This table holds the density of states near the Fermi level, lattice parameter a and density of 10 crystals of the Cu3Au type, calculated with LAK in VASP 6.6.1. Mean atomic mass is taken from the formula and is not an output of the runs.

| crystal | DOS within 0.2 eV of the Fermi level (states/eV per atom) | a (Å) | mean atomic mass (u) | density (g/cm³) |
|---|---|---|---|---|
| ZnCd3 | 0.352 | 4.46 | 100.65 | 7.5 |
| YGa3 | 0.386 | 4.33 | 74.52 | 6.1 |
| LuGa3 | 0.362 | 4.22 | 96.03 | 8.5 |
| Mg3Pd | 0.303 | 4.21 | 44.83 | 4.0 |
| PtW3 | 0.647 | 3.99 | 186.65 | 19.6 |
| HfRu3 | 1.100 | 3.98 | 120.42 | 12.7 |
| FePd3 | 0.517 | 3.96 | 93.78 | 10.1 |
| ZnPt3 | 0.896 | 3.95 | 162.66 | 17.5 |
| GaNi3 | 0.464 | 3.60 | 61.45 | 8.7 |
| AlNi3 | 0.441 | 3.58 | 50.77 | 7.4 |

As a rule in this table, a higher density of states near the Fermi level goes together with a higher density. I note YGa3 against ZnCd3 as an exception: the density of states near the Fermi level is 0.386 states/eV per atom vs. 0.352 states/eV per atom, so the density of states near the Fermi level of YGa3 is higher, while its density, 6.1 g/cm³, is lower than the 7.5 g/cm³ I get for ZnCd3. HfRu3 has the highest density of states near the Fermi level in the table, 1.100 states/eV per atom, and Mg3Pd has the lowest density of states near the Fermi level, 0.303 states/eV per atom.